We calculated defect formation energy, maximum shift of a host atom and maximum gap near the Fermi level for 9 point defects in crystals that contain phosphorus. The method was PBEsol and the program was Quantum ESPRESSO. The results are collected in the table below.

| crystal | crystal structure | defect | defect formation energy (eV) | max. shift of a host atom (Å) | max. gap near the Fermi level (eV) |
|---|---|---|---|---|---|
| B2PN | R3m | N-on-P antisite, cell of 52 atoms | -2.16 | 0.26 | 0.42 |
| B6P5N | Cm | B vacancy (site 2 of 4), cell of 35 atoms | 3.19 | 0.34 | 0.55 |
| GaInP2 | R3m | Ga vacancy, cell of 27 atoms | 3.08 | 2.20 | 0.43 |
| B3PN2 | Cm | B vacancy (site 1 of 6), cell of 35 atoms | -0.51 | 0.27 | 0.22 |
| Al2B4PN5 | C222 | Li interstitial, cell of 25 atoms | 3.15 | 0.12 | 1.60 |
| GaP | R-3m | P vacancy, +0.75% biaxial strain in the (0001) plane, cell of 27 atoms | 2.62 | 0.46 | 0.55 |
| Al5GaP6 | Pm | Al interstitial, cell of 25 atoms | 3.09 | 0.18 | 0.53 |
| LaP3O9 | C222_1 | O vacancy (site 4 of 5), cell of 25 atoms | 4.38 | 0.28 | 4.18 |
| Al2AsP | R3m | P-on-As antisite, +4.5% biaxial strain in the (0001) plane, cell of 28 atoms | -0.15 | 0.07 | 1.14 |

The Ga vacancy in GaInP2 has the largest maximum shift of a host atom in the table, 2.20 Å. At the other end, the P-on-As antisite in Al2AsP has the smallest maximum shift of a host atom, 0.07 Å. Put the maximum shift of a host atom column next to the maximum gap near the Fermi level column and no pattern appears. In this set there is no clear link between them. It helps to look at a subset. Among the crystals, 3 contain gallium. Their mean maximum shift of a host atom is 0.95 Å, against 0.22 Å for the remaining ones. We treat the defects as neutral. Each energy assumes that atoms are exchanged with the pure elements.